Crystals that contain sulfur: shear modulus, longitudinal speed of sound and Poisson's ratio

Each of the 11 crystals that contain sulfur in the table was calculated with PET-MAD-S 1.6 using UPET, and the columns give their shear modulus, longitudinal speed of sound and Poisson's ratio.

```
crystal        structure  shear modulus (GPa)  longitudinal speed of sound (km/s)  Poisson's ratio
Cd2Hg5S7             R3m                11.97                               3.282            0.400
MgHg5Se3S3          P3m1                13.99                               3.164            0.373
CdAg2SiS4          I-42m                16.80                               4.270            0.372
Zn5TeS4              R3m                31.93                               4.914            0.295
Cs4SeS4            P-43m                 7.61                               2.646            0.284
ZnAlInTe2S2           C2                21.05                               3.824            0.266
HfSnTe2S2           Imma                20.24                               3.157            0.256
SnSeS               Imma                25.05                               3.890            0.255
IrAsS             Pmn2_1                93.23                               5.317            0.245
ZrTiCS               R3m               109.08                               7.544            0.223
Ge8Sn4Te8SeS3       P3m1                20.16                               3.137            0.214
```

Crystals with a higher shear modulus tend to have a higher longitudinal speed of sound as well, although the trend is not without exceptions. The trend does not hold for Ge8Sn4Te8SeS3 and Cd2Hg5S7. With 20.16 GPa, Ge8Sn4Te8SeS3 has the higher shear modulus (against 11.97 GPa for Cd2Hg5S7), but its longitudinal speed of sound is lower: 3.137 km/s against 3.282 km/s. Another case of this kind is ZnAlInTe2S2 compared with CdAg2SiS4. Although the shear modulus of ZnAlInTe2S2 (21.05 GPa) is higher than that of CdAg2SiS4 (16.80 GPa), the longitudinal speed of sound of ZnAlInTe2S2 (3.824 km/s) is lower than that of CdAg2SiS4 (4.270 km/s).